# Calculated outward shift of the neighbours and defect formation energy of point defects in crystals that contain nitrogen

A table of 10 point defects in crystals that contain nitrogen is given below, with the outward shift of the neighbours and defect formation energy of each. These quantities were computed with MACE-MPA-0, and MACE was used for the calculations.

| crystal | crystal structure | defect | mean outward shift of neighbours (Å) | defect formation energy (eV) |
|---|---|---|---|---|
| Nb3Ga3N8 | P-6 | Nb vacancy, cell of 27 atoms | 0.45 | 6.8 |
| ScAl2GaN4 | Pm | Al vacancy (site 2 of 2), cell of 31 atoms | 0.45 | 6.8 |
| HfTiN | Pmn2_1 | Ti vacancy, cell of 23 atoms | 0.09 | 3.4 |
| MgHf3N4 | Pm-3m | N vacancy (next to 6 Hf), cell of 31 atoms | 0.01 | 3.9 |
| Si5GeN8 | Pm | N vacancy (site 8 of 8), cell of 27 atoms | −0.06 | 4.8 |
| MoN | P6_3mc | N vacancy (site 1 of 2), cell of 31 atoms | −0.07 | 1.3 |
| Ga7InN8 | P3m1 | N vacancy (site 3 of 8), cell of 47 atoms | −0.07 | 3.4 |
| RuWN | P4/nmm | W vacancy, cell of 23 atoms | −0.08 | 0.4 |
| In6PN5 | P3m1 | N vacancy (site 4 of 5), cell of 35 atoms | −0.11 | 1.2 |
| Ge3Sn3N8 | P-6 | N vacancy (next to 2 Ge and 1 Sn), cell of 27 atoms | −0.12 | 1.2 |

The 3 crystals that contain gallium have a mean outward shift of the neighbours of 0.28 Å. For the others, a mean of −0.05 Å is found. When the crystals are compared in pairs, the one with the higher defect formation energy usually also has the larger outward shift of the neighbours. An exception to this tendency is formed by the N vacancy in Si5GeN8 and the Ti vacancy in HfTiN. The defect formation energy of the N vacancy in Si5GeN8 is higher (4.8 eV against 3.4 eV), yet its outward shift of the neighbours (−0.06 Å) is smaller than that of the Ti vacancy in HfTiN (0.09 Å).